### Computed longitudinal speed of sound, minimum direct gap, bulk modulus and elastic constant C44: crystals of space group F-43m that contain oxygen

The table lists longitudinal speed of sound, minimum direct gap, bulk modulus and elastic constant C44 for 10 crystals of space group F-43m that contain oxygen, calculated with PBE in Quantum ESPRESSO.

```
crystal,longitudinal speed of sound (km/s),minimum direct gap (eV),bulk modulus (GPa),C44 (GPa)
Mg4SiSnO8,7.817,3.068,148.18,93.6
TiSiO4,8.885,4.249,111.90,34.6
SiCO4,11.307,5.789,178.79,97.5
MgGa4CdO8,6.529,2.197,159.29,91.0
GeSnO4,6.412,1.836,91.17,29.1
SnSiO4,7.225,2.796,104.50,34.2
Cd4SiSnO8,5.311,0.473,134.79,39.0
Zn4SiSnO8,6.048,1.296,158.38,63.1
SiGeO4,8.722,4.105,127.88,61.0
ZrSiO4,7.783,4.885,102.86,26.7
```

Of all entries, SiCO4 has the highest bulk modulus, at 178.79 GPa, and GeSnO4 the lowest, at 91.17 GPa. A higher bulk modulus mostly goes with a higher elastic constant C44. Compared with Mg4SiSnO8, MgGa4CdO8 has a higher bulk modulus (159.29 GPa, 148.18 GPa) and still a lower elastic constant C44 (91.0 GPa, 93.6 GPa). Calculations of this kind do not show whether all of these crystals can be made, and some exist only on paper.